Calculated elastic constant C11 and heat capacity at 300 K across crystals with the rock-salt structure

Calculations with PBE in Quantum ESPRESSO supply the elastic constant C11 and heat capacity at 300 K of 17 crystals with the rock-salt structure, which the following table sets side by side.

```
crystal  C11 (GPa)  isobaric heat capacity at 300 K (J/(K·mol of atoms))
MgO          268.3                                                    19
HfC          509.9                                                    19
ZrC          462.1                                                    19
CaO          202.4                                                    22
ZnO          221.5                                                    23
SrO          160.8                                                    23
MgS          139.5                                                    23
ScS          237.1                                                    24
CaS          123.8                                                    24
YS           228.8                                                    24
SrS          107.9                                                    24
MgSe         115.0                                                    24
CaSe         104.7                                                    24
BaO          116.7                                                    24
BaS           90.4                                                    25
YSe          193.5                                                    25
PbTe         104.9                                                    26
```

Between BaS, at 90.4 GPa, and HfC, at 509.9 GPa, lie the elastic constants C11 of all the other crystals. Crystals with a higher heat capacity at 300 K mostly have a lower elastic constant C11. The trend does not hold for ScS and SrO. The heat capacity at 300 K of ScS (24 J/(K·mol of atoms)) exceeds that of SrO (23 J/(K·mol of atoms)), while the elastic constant C11 of ScS (237.1 GPa) is higher than the 160.8 GPa of SrO. The elastic constant C11 drops steadily down the group, as the series MgO 268.3 GPa, CaO 202.4 GPa, SrO 160.8 GPa, BaO 116.7 GPa shows.